**A comparison of degree of spin polarisation near the Fermi level and net spin moment per atom in crystals of three elements**

The table gives calculated values of the degree of spin polarisation near the Fermi level and net spin moment per atom for 6 crystals of three elements. The calculations were done in VASP with rMS-RPBEl. The mean atomic mass is included for comparison. It is found from the formula rather than from the calculations.

```
crystal         structure  degree of spin polarisation (%)  net moment per atom (μB)  mean atomic mass (u)
FeNiPt2            P4/mmm                            55.08                     1.259                   126
Er3InN              Pm-3m                            90.79                     1.625                   126
TiAlAg2            P4/mmm                            10.57                     0.295                    73
Co3InN              Pm-3m                            56.33                     0.643                    61
TiAlCu2            P4/mmm                            10.64                     0.236                    50
SrVO3    cubic perovskite                            96.44                     0.200                    37
```

- Of the crystals in the table, Er3InN has the largest net spin moment per atom, at 1.625 μB, and SrVO3 has the smallest net spin moment per atom, at 0.200 μB.
- Crystals with a larger net spin moment per atom mostly have a higher mean atomic mass as well, although this is a tendency and not a strict rule.
- Co3InN departs from this tendency: its net spin moment per atom is larger than that of TiAlAg2 (0.643 μB against 0.295 μB), yet its mean atomic mass is lower (61 u against 73 u).